Below we give the distance to the site's neighbours and maximum gap near the Fermi level for 12 point defects in crystals that contain carbon, as calculated with PBE in VASP.

```
crystal  crystal structure                      defect  mean distance to neighbours (Å)  max. gap near the Fermi level (eV)
GeC            zinc blende  Ga-doped, cell of 32 atoms                           2.2675                                 0.7
HfC                 P6_3mc   N-doped, cell of 32 atoms                           2.1633                                 0.8
Si4SnC5              I-4m2   N-doped, cell of 50 atoms                           1.9467                                 1.1
TiSiC2                P3m1  Sb-doped, cell of 48 atoms                           2.1256                                 0.8
SiSnC2                P3m1                     12.5% B                           1.8622                                 1.2
Al2CS                  R3m                    12.5% Ge                           2.0031                                 0.6
HfSi4C5                I-4   N-doped, cell of 40 atoms                           1.9470                                 1.7
TiSi3C4               P3m1  In-doped, cell of 32 atoms                           2.1545                                 0.5
SnC                 P6_3mc                     6.25% B                           2.2246                                 0.5
Si6GeC5               P31m   B-doped, cell of 36 atoms                           1.9612                                 1.1
SiC            zinc blende                     6.25% P                           2.1776                                 0.8
Si5PbC6               P3m1  Al-doped, cell of 36 atoms                           2.0312                                 0.6
```

A larger distance to the site's neighbours mostly goes with a smaller maximum gap near the Fermi level in this set. Ga-doped GeC and In-doped TiSi3C4 illustrate a departure: the distance to the site's neighbours is 2.2675 Å for Ga-doped GeC and 2.1545 Å for In-doped TiSi3C4, but the maximum gap near the Fermi level of Ga-doped GeC (0.7 eV) is larger than that of In-doped TiSi3C4 (0.5 eV). Another exception involves Al2CS with 12.5% Ge and N-doped HfC. Here N-doped HfC shows the larger distance to the site's neighbours, 2.1633 Å against 2.0031 Å, and nevertheless a larger maximum gap near the Fermi level, 0.8 eV against 0.6 eV for Al2CS with 12.5% Ge.